### Results for crystals that contain nitrogen: elastic constant C11, longitudinal speed of sound and bulk modulus

The table lists the elastic constant C11, longitudinal speed of sound and bulk modulus of 14 crystals that contain nitrogen, calculated with PET-OMAD-S in UPET.

```
crystal            C11 (GPa)  longitudinal speed of sound (km/s)  bulk modulus (GPa)
Al2AsN (P3m1)          129.6                                6.15                  99
Ga4SbN3 (P-43m)        173.4                                5.62                 117
AlGa4InN6 (P3m1)       296.7                                7.01                 170
Sc6AlN7 (R-3m)         413.5                                9.64                 199
B2PN (P-4m2)           438.7                               12.18                 223
Hf3InN4 (Pm-3m)        466.5                                5.68                 229
ZrN (rock salt)        530.4                                7.51                 240
Hf4Ti2CN5 (P-3m1)      460.0                                6.21                 246
Hf3VC2N2 (R3m)         455.6                                6.22                 247
Hf2VCN2 (P3m1)         447.6                                6.28                 249
ZrTiVN3 (I4mm)         464.9                                8.23                 254
TiNbCN (P4/mmm)        477.1                                8.44                 275
B4PN3 (P-43m)          533.1                               13.47                 280
TiNb2N3 (P-3m1)        457.2                                7.88                 288
```

The bulk modulus ranges from 99 GPa for Al2AsN to 288 GPa for TiNb2N3. Where the bulk modulus is higher, the elastic constant C11 is usually higher too. TiNb2N3 and ZrN run against this tendency: TiNb2N3 has the higher bulk modulus (288 GPa against 240 GPa), yet its elastic constant C11 is lower, 457.2 GPa against 530.4 GPa. Averaged over the 3 crystals that contain aluminium, the bulk modulus is 156 GPa, against 241 GPa for the rest. Not all of these crystals are necessarily makeable, and calculations like these cannot tell. Some exist only on paper.